Computed maximum shift of a host atom and defect formation energy for a set of point defects in crystals that contain oxygen

We calculated the maximum shift of a host atom and defect formation energy of 6 point defects in crystals that contain oxygen with MACE-MPA-0+D3(BJ) in MACE. The results are collected in the table below.

<table>
<tr><th>crystal</th><th>crystal structure</th><th>defect</th><th>max. shift of a host atom (Å)</th><th>defect formation energy (eV)</th></tr>
<tr><td>YScNb2O8</td><td>P2</td><td>Nb interstitial, cell of 25 atoms</td><td>0.38</td><td>2.8</td></tr>
<tr><td>Al2GaInO6</td><td>R3</td><td>Ga interstitial, cell of 41 atoms</td><td>0.37</td><td>5.5</td></tr>
<tr><td>ZnO</td><td>zinc blende</td><td>O vacancy, cell of 31 atoms</td><td>0.27</td><td>4.3</td></tr>
<tr><td>ScNbGe2O8</td><td>I-4</td><td>O vacancy (site 1 of 2), cell of 23 atoms</td><td>0.23</td><td>3.9</td></tr>
<tr><td>La3NbO7</td><td>Cmcm</td><td>O vacancy (next to 2 Nb), cell of 43 atoms</td><td>0.13</td><td>5.7</td></tr>
<tr><td>HfO2</td><td>P2_1/c</td><td>O vacancy (4-fold site), cell of 23 atoms</td><td>0.10</td><td>6.8</td></tr>
</table>

In general, the maximum shift of a host atom is smaller where the defect formation energy is higher, although there are exceptions. The Ga interstitial in Al2GaInO6 and the O vacancy in ScNbGe2O8 do not follow this tendency. The Ga interstitial in Al2GaInO6 has the higher defect formation energy (5.5 eV against 3.9 eV), but its maximum shift of a host atom is larger (0.37 Å against 0.23 Å). The Nb interstitial in YScNb2O8 has the largest maximum shift of a host atom, 0.38 Å. The O vacancy in HfO2 has the smallest, 0.10 Å.